We report the change in volume per atom and distance to the site's neighbours of 9 point defects in crystals that contain antimony. Every value results from a calculation with PBEsol in Quantum ESPRESSO.

```
crystal      crystal structure                      defect  change in volume (%)  mean distance to neighbours (Å)
LaPd2Sb2                P4/nmm                      25% Li                  0.30                             2.68
Al3Sb2As                  P3m1                      25% Ge                 -3.30                             2.52
LiZnSb                  P6_3mc  In-doped, cell of 24 atoms                  3.38                             2.95
In4SbAs3                   R3m                      25% Cd                 -1.71                             2.75
Ga5Sb2AsP2                 R3m                      20% Zn                 -2.12                             2.56
GaInSb2                   P3m1                      25% Te                  2.83                             2.76
Ga4Sb3P                  P-43m                    16.7% Te                  1.95                             2.73
Rh4SbAs                   R-3m                     14.3% P                 -0.63                             2.41
TaNb3Sb2As2               Pmm2                     8.33% W                 -0.51                             2.71
```

The change in volume per atom and the distance to the site's neighbours follow a common trend: where the change in volume per atom is larger, the distance to the site's neighbours is usually larger too. LaPd2Sb2 with 25% Li and In4SbAs3 with 25% Cd illustrate a departure: the change in volume per atom is 0.30 % for LaPd2Sb2 with 25% Li and -1.71 % for In4SbAs3 with 25% Cd, but the distance to the site's neighbours of LaPd2Sb2 with 25% Li (2.68 Å) is smaller than that of In4SbAs3 with 25% Cd (2.75 Å). The largest change in volume per atom belongs to In-doped LiZnSb (3.38 %) and the smallest change in volume per atom to Al3Sb2As with 25% Ge (-3.30 %).